Calculated band gap and mean nearest-neighbour distance across crystals of space group P4/mmm

VASP was used to compute the band gap and mean nearest-neighbour distance of 15 crystals of space group P4/mmm with SCAN. The table collects the results. The mean atomic mass is bookkeeping. It follows from the formula of each crystal.

```
crystal    band gap (eV)  mean atomic mass (u)  mean nearest-neighbour distance (Å)
KCdI2Br             0.40                    97                               3.0838
GeSnTeS             0.00                    88                               2.9108
LaYS2               0.00                    73                               2.8542
AgAu                0.00                   152                               2.8500
TiAl                0.00                    37                               2.8144
AuPdSn4             0.00                   130                               2.8144
TaAg3               0.00                   126                               2.7457
SrCaZr2O6           3.88                    41                               2.2285
Ba2HfReO6           0.00                    74                               2.2077
Ba2HfTiO6           2.19                    60                               2.1743
Ba2TiSnO6           2.93                    54                               2.1733
Sr2TiSnO6           2.29                    44                               2.1291
Ca2TiSnO6           2.22                    34                               2.0982
ScH2F               2.66                    16                               1.9524
MgZrAl2O6           2.34                    27                               1.9479
```

In most cases, the crystal with the higher mean atomic mass has the smaller band gap. The tendency does not hold for KCdI2Br and TiAl. With 97 u against 37 u, KCdI2Br has the higher mean atomic mass, but with 0.40 eV against 0.00 eV, its band gap is larger. The 7 crystals that contain oxygen have a mean band gap of 2.26 eV. The others average 0.38 eV.